The table below lists electron affinity and layer spacing for 8 sheets that contain phosphorus. All values were calculated with rev-vdW-DF2 in VASP 6.6.1.

```
crystal                  form  electron affinity (eV)  layer spacing (Å)
B3P2N                2 layers                   4.302               3.45
BP         parallel, B over B                   4.648               4.08
AsPO4                2 layers                   4.890               4.12
SnPHO3               2 layers                   2.523               6.10
CrPS4                2 layers                   5.253               6.11
AlPN2                2 layers                   4.435               6.63
CrAgP2Se6            2 layers                   4.706               6.69
MnGeP2Se6            2 layers                   4.613               6.72
```

The electron affinity ranges from 2.523 eV for SnPHO3 to 5.253 eV for CrPS4. I see no clear relation between layer spacing and electron affinity in this table. With 6.10 Å and 6.11 Å, SnPHO3 and CrPS4 are close in layer spacing. In electron affinity they are not, at 2.523 eV against 5.253 eV.